Worked example: degree of spin polarisation near the Fermi level, density and mean nearest-neighbour distance of crystals of space group I4/mmm

The degree of spin polarisation near the Fermi level, density and mean nearest-neighbour distance of 14 crystals of space group I4/mmm appear in the table that follows. They come from calculations with PBE, carried out in VASP.

| crystal | degree of spin polarisation (%) | density (g/cm³) | mean nearest-neighbour distance (Å) |
|---|---|---|---|
| NdFe2Sb2 | 63 | 7.662 | 2.7659 |
| MnFe3Ni4 | 30 | 8.265 | 2.5277 |
| TmAg2B2C | 84 | 8.249 | 1.9695 |
| GdFe2Sb2 | 52 | 8.055 | 2.7539 |
| Ni2Cu | 70 | 8.927 | 2.4748 |
| Co3Ag | 78 | 9.376 | 2.6107 |
| GdCo2Ge2 | 8 | 8.667 | 2.4924 |
| TiAl2Ir | 79 | 8.266 | 2.6804 |
| MnFe3Pd4 | 68 | 9.548 | 2.6951 |
| La2NiO4 | 39 | 7.050 | 2.1543 |
| Co2Cu | 67 | 8.896 | 2.4477 |
| Co2Pd | 64 | 9.936 | 2.4954 |
| Mn3Ga | 54 | 7.707 | 2.5897 |
| MnFe3Pt4 | 38 | 14.693 | 2.7004 |

Knowing the degree of spin polarisation near the Fermi level of a crystal in this table tells us little about its density. The series MnFe3Ni4 30 %, MnFe3Pd4 68 %, MnFe3Pt4 38 % shows no steady trend in the degree of spin polarisation near the Fermi level as one element is replaced by the next one down its group.